Calculated effective electron mass and effective hole mass of crystals of space group R3m that contain oxygen

The 11 crystals of space group R3m that contain oxygen in the table were treated with mBJ in VASP, and their effective electron mass and effective hole mass are given as calculated. Structural relaxation preceded these calculations and used PBEsol.

| crystal | electron mass (mₑ) | hole mass (mₑ) |
|---|---|---|
| MgTiO3 | 1.36 | 1.681 |
| LuScO3 | 1.00 | 1.125 |
| Mg3ScGaO6 | 0.67 | 1.686 |
| MgScGaO4 | 0.56 | 1.676 |
| Mg3AlGaO6 | 0.46 | 6.475 |
| MgAlInO4 | 0.42 | 3.024 |
| ScGaO3 | 0.41 | 0.982 |
| ScZnInO4 | 0.40 | 2.063 |
| ScZn3InO6 | 0.39 | 1.576 |
| Ga2Cd3O6 | 0.33 | 2.133 |
| In2Cd3O6 | 0.28 | 1.339 |

At the top of the effective electron mass scale stands MgTiO3 with 1.36 mₑ, at the bottom In2Cd3O6 with 0.28 mₑ. Across the table, the effective hole mass varies without evident dependence on the effective electron mass.